## Crystals with the spinel structure: lattice parameter a, maximum atomic spin moment and density

Using VASP 6.6.1 with PBEsol, lattice parameter a, maximum atomic spin moment and density were computed for 10 crystals with the spinel structure, and these values make up the table below. Only the mean atomic mass was obtained without calculation, simply from the formula.

```
crystal    a (Å)  mean atomic mass (u)  max. spin moment of an atom (μB)  density (g/cm³)
In2FeO4    8.959                  49.9                             3.589              6.5
FeNi2O4    8.108                  33.9                             3.367              5.9
ZnCr2S4    9.880                  42.5                             2.843              4.1
Cr2CdSe4  10.687                  76.0                             2.950              5.8
Ni2CuO4    8.081                  35.0                             0.295              6.2
Al2CoO4    8.088                  25.3                             2.529              4.4
Cr2HgS4   10.168                  61.8                             2.858              5.5
MgCr2S4   10.072                  36.6                             2.886              3.3
AlNi2O4    8.067                  29.8                             1.162              5.3
Ti2MnO4    8.465                  30.7                             4.076              4.7
```

Mean atomic mass and lattice parameter a tend to move together here, a higher mean atomic mass mostly coming with a larger lattice parameter a. In2FeO4 runs against this trend. Its mean atomic mass is higher than that of MgCr2S4 (49.9 u against 36.6 u), yet its lattice parameter a is smaller (8.959 Å against 10.072 Å).

Ni2CuO4 and Ti2MnO4 do not follow the tendency either. Here Ni2CuO4 has the higher mean atomic mass, at 35.0 u against 30.7 u for Ti2MnO4, while its lattice parameter a is smaller, with 8.081 Å against 8.465 Å. Splitting the table helps. For the 6 crystals that contain oxygen, the mean lattice parameter a is 8.295 Å, and for the remaining ones it is 10.202 Å.